### Calculated work function and mean nearest-neighbour distance for films with (110) faces

This entry collects work function and mean nearest-neighbour distance for 6 films with (110) faces. None of the values is measured: I calculated all of them in CP2K with PBE+D3.

| crystal | crystal structure | film | work function (eV) | mean nearest-neighbour distance (Å) |
|---|---|---|---|---|
| LuSe(110) | rock salt | 8.0 Å | 3.2 | 2.790 |
| Mg2ZnHgO4(110) | – | 8 Å, Hg at the surface | 3.8 | 2.111 |
| CdO(110) | rock salt | 8.3 Å | 4.8 | 2.318 |
| Ba2Ca5(110) | – | 14 Å, Ba at the surface | 2.1 | 3.848 |
| Ca(110) | – | 14 Å, Ca at the surface | 2.6 | 3.857 |
| Sr2Ca5(110) | – | 14 Å, Sr at the surface | 2.4 | 3.855 |

A larger mean nearest-neighbour distance mostly goes with a smaller work function in this table. Ca(110) has a larger mean nearest-neighbour distance than Ba2Ca5(110) (3.857 Å against 3.848 Å), yet its work function is larger: 2.6 eV against 2.1 eV. The largest mean nearest-neighbour distance in the table belongs to Ca(110) (3.857 Å), the smallest to Mg2ZnHgO4(110) (2.111 Å).